A table of maximum atomic spin moment and gap between filled and empty levels for point defects in crystals that contain hafnium

Here we look at 10 point defects in crystals that contain hafnium. For each of them the table gives the maximum atomic spin moment and gap between filled and empty levels, calculated with r2SCAN in VASP. The crystal structures were relaxed beforehand with PBEsol, a different method from the one used for these values.

| crystal | crystal structure | defect | max. spin moment of an atom (μB) | gap between filled and empty levels (eV) |
|---|---|---|---|---|
| HfWO5 | Pmm2 | 10% N | 0.654 | 0.000 |
| ZrHf3O8 | Pmm2 | Y-doped, cell of 24 atoms | 0.082 | 0.000 |
| HfO2 | P2_1/c | Hf vacancy, cell of 23 atoms | 0.646 | 0.000 |
| Hf3TiO8 | I-42m | H interstitial, cell of 25 atoms | 0.597 | 0.039 |
| HfSiO4 | I4_1/amd | Au-doped, cell of 48 atoms | 0.360 | 0.179 |
| ZrHfSi2O8 | I-4 | Cl-doped, cell of 24 atoms | 0.612 | 0.180 |
| HfGe5N8 | I-4 | N vacancy (next to 2 Ge and 1 Hf), cell of 27 atoms | 0.135 | 0.241 |
| Hf2SN2 | Immm | N interstitial, cell of 26 atoms | 0.322 | 0.693 |
| HfSi5N8 | I-4 | N interstitial, cell of 29 atoms | 0.293 | 0.721 |
| ZrHfO4 | P-4m2 | Hf vacancy, cell of 23 atoms | 0.647 | 0.864 |

In this table the maximum atomic spin moment and the gap between filled and empty levels show no clear relation to each other. A similar maximum atomic spin moment does not mean a similar gap between filled and empty levels. HfWO5 with 10% N (0.654 μB) and the Hf vacancy in ZrHfO4 (0.647 μB) show this, with gaps between filled and empty levels of 0.000 eV and 0.864 eV. The 7 crystals that contain oxygen have a mean gap between filled and empty levels of 0.180 eV, while the others average 0.552 eV.